### Point defects in crystals that contain hafnium: maximum atomic spin moment, change in volume per atom, gap between filled and empty levels and distance to the site's neighbours

Calculations with r2SCAN in VASP 6.6.1 supplied the maximum atomic spin moment, change in volume per atom, gap between filled and empty levels and distance to the site's neighbours shown for the 10 point defects in crystals that contain hafnium in this table.

```
crystal    crystal structure                      defect  max. spin moment of an atom (μB)  change in volume (%)  gap between filled and empty levels (eV)  mean distance to neighbours (Å)
BaHfN2                P4/nmm  Ge-doped, cell of 32 atoms                               0.3                   4.4                                       0.0                             2.56
ZrHfGe2O8               P422   Y-doped, cell of 48 atoms                               0.0                   1.5                                       0.0                             2.32
HfO2                  rutile                     12.5% F                               0.3                   2.6                                       0.0                             2.29
BaHf2PbO6               Pmm2                     8.33% N                               0.5                   1.3                                       0.2                             2.16
HfSnO4                Pmn2_1                     6.25% N                               0.6                   0.8                                       1.5                             2.13
ZrHf2SnO8               Pmmm  Nb-doped, cell of 24 atoms                               0.7                  -0.3                                       0.0                             2.07
Ba2ZrHfO6             P4/mmm   V-doped, cell of 40 atoms                               1.0                  -1.6                                       1.0                             2.00
ZrHf3O8                I-42m   V-doped, cell of 24 atoms                               1.0                  -0.4                                       0.6                             1.84
HfSiC2                   R3m   B-doped, cell of 28 atoms                               0.2                  -1.9                                       0.0                             1.84
HfSiO4              I4_1/amd                      25% Al                               0.1                   1.8                                       0.0                             1.73
```

As a rule, though with exceptions, a crystal whose maximum atomic spin moment is larger also has a larger gap between filled and empty levels. Compare Nb-doped ZrHf2SnO8 with BaHf2PbO6 with 8.33% N. The former has the larger maximum atomic spin moment, 0.7 μB against 0.5 μB, but its gap between filled and empty levels is smaller, 0.0 eV against 0.2 eV. Averaged over the 4 crystals that contain zirconium, the maximum atomic spin moment is 0.7 μB, against 0.3 μB for the rest.